Table of ionisation energy, effective electron mass and effective hole mass for sheets that contain selenium

Listed below are 6 sheets that contain selenium with their ionisation energy, effective electron mass and effective hole mass, as obtained from PBE calculations in GPAW. The crystal structures were relaxed beforehand with PBE+D3(BJ).

\begin{tabular}{lrrrr}
\hline
crystal & form & ionisation energy (eV) & electron mass (mₑ) & hole mass (mₑ) \\
\hline
Sn3Se4S2 & single layer & 5.833 & 0.3 & 0.8 \\
Bi2Te2Se & 2 layers & 5.053 & 0.1 & 0.3 \\
HfSeS & 5 layers & 5.668 & 0.4 & 0.2 \\
WSeS & 2 layers & 4.468 & 0.7 & 0.9 \\
InSe & 2 layers & 5.425 & 0.2 & 2.2 \\
GeSn2Se6 & single layer & 5.823 & 0.3 & 0.3 \\
\hline
\end{tabular}

In this set, the effective electron mass shows no clear dependence on the effective hole mass. For the 3 entries that contain sulfur, the mean effective electron mass is 0.5 mₑ, compared with 0.2 mₑ for all other entries. Bi2Te2Se has the smallest effective electron mass in the table, at 0.1 mₑ. The largest effective electron mass, 0.7 mₑ, is found for WSeS.